Calculated surface energy and mean nearest-neighbour distance for films that contain gallium

The values in this table are surface energy and mean nearest-neighbour distance for 10 films that contain gallium, calculated in UPET at the PET-MAD-S 1.6 level.

| crystal | crystal structure | film | surface energy (J/m²) | mean nearest-neighbour distance (Å) |
|---|---|---|---|---|
| GaAs(110) | zinc blende | 4.1 Å | 0.552 | 2.40 |
| GaIn2SbAs2(100) | Imm2 | 8.8 Å | 0.539 | 2.55 |
| Al2GaInSb4(11-20) | R3m | 6.6 Å | 0.582 | 2.67 |
| Li2Ga4PtRh(10-10) | R-3m | 3.8 Å | 1.039 | 2.52 |
| Al3GaP4(010) | Cm | 9.6 Å | 0.894 | 2.33 |
| LuGa3(111) | Cu3Au type | 9.6 Å | 1.105 | 2.86 |
| GaInSbAs(100) | Pmm2 | 6.6 Å | 0.547 | 2.61 |
| GaSb(110) | P4/mmm | 5.8 Å | 0.310 | 2.75 |
| Ga6Sb3AsP2(10-10) | P31m | 12.5 Å | 0.465 | 2.44 |
| GaIn4Sb5(100) | Imm2 | 6.8 Å | 0.498 | 2.75 |

In this table there is no clear relation between the mean nearest-neighbour distance and the surface energy. Of all the entries, LuGa3(111) comes out with the largest mean nearest-neighbour distance (2.86 Å) and Al3GaP4(010) with the smallest (2.33 Å).